**Point defects in crystals that contain aluminium: maximum gap near the Fermi level and change in volume per atom**

The data cover 13 point defects in crystals that contain aluminium. For each one the table gives the maximum gap near the Fermi level and change in volume per atom. We calculated them with PBE, using VASP 6.6.1.

```
crystal,crystal structure,defect,max. gap near the Fermi level (eV),change in volume (%)
AlSb,Cmc2_1,"Pb-doped, +1.2% biaxial strain in the (11-20) plane, cell of 32 atoms",0.4,1.106
Al2SbAs,P3m1,"Te-doped, cell of 36 atoms",0.2,1.959
NbAlO4,Cmmm,"Ti-doped, +2% biaxial strain in the (001) plane, cell of 24 atoms",1.5,-0.833
InAlN2,R-3m,"O-doped, cell of 28 atoms",1.3,1.663
LaScAlBiO6,R3,"Zn-doped, cell of 40 atoms",2.3,1.348
ScAlO3,Pnma,8.33% As,1.0,25.073
Al5GaN6,Cm,5.56% C,2.8,1.013
Al4SbAs3,R3m,"P-doped, cell of 32 atoms",0.6,-0.764
LaYAl2O6,R32,"Sn-doped, cell of 40 atoms",3.0,4.573
GaAlN2,P3m1,12.5% C,1.2,1.469
YAlO3,Imma,"Sc-doped, cell of 40 atoms",4.1,-0.624
ScAlSb2,R3m,"Ca-doped, cell of 28 atoms",0.8,1.053
AlInCdO4,Imma,"Tl-doped, cell of 28 atoms",0.7,1.508
```

Sc-doped YAlO3 has the largest maximum gap near the Fermi level in the table, 4.1 eV. Te-doped Al2SbAs has the smallest maximum gap near the Fermi level, 0.2 eV. In this table, the maximum gap near the Fermi level says little about the change in volume per atom. For the 4 crystals that contain antimony, the maximum gap near the Fermi level averages 0.5 eV. For the remaining crystals it averages 2.0 eV.